For 14 crystals of space group I4mm, we calculated the density, volume per atom and density of states near the Fermi level with PBE as implemented in GPAW 26.7.0.

```
crystal,density (g/cm³),volume per atom (Å³),DOS within 0.2 eV of the Fermi level (states/eV per atom)
LaRuSi3,5.886,18.294,0.380
NiCuRh,9.923,12.559,1.276
CrWN2,9.985,10.970,0.594
LaRhSi3,5.936,18.243,0.361
LaAl3Cu,4.740,19.858,0.282
TaVSe5,3.927,37.863,0.569
Al2NiPtRu,9.792,13.865,1.160
AlRhRu,9.220,13.866,1.399
CoPt3Si4,11.205,14.014,0.193
ZrHf2C2N,10.797,12.464,0.205
TaVS5,2.907,32.005,0.601
ZrWSe5,3.860,41.174,0.573
CaGa3Si,4.444,20.723,0.271
CoNiIrSi6,6.314,13.978,0.279
```

Across the table, the volume per atom spans from 10.970 Å³ for CrWN2 up to 41.174 Å³ for ZrWSe5. On the whole, the volume per atom and the density move in opposite directions, with a larger volume per atom mostly matching a lower density. CoPt3Si4 and NiCuRh run against this tendency. CoPt3Si4 has the larger volume per atom of the two (14.014 Å³ against 12.559 Å³), yet its density is higher (11.205 g/cm³ against 9.923 g/cm³). CoPt3Si4 has the larger volume per atom, yet it is the denser of the two. Its atoms are heavier on average, with a mean atomic mass of 94.56 u against 75.05 u for NiCuRh. Since density is the mean atomic mass divided by the volume per atom, this accounts for the difference. A similar volume per atom does not guarantee a similar density. CoPt3Si4 and CoNiIrSi6 have a volume per atom of 14.014 Å³ and 13.978 Å³ but a density of 11.205 g/cm³ and 6.314 g/cm³. With PBE, calculated volumes usually exceed measured ones slightly. The densities are correspondingly slightly too low.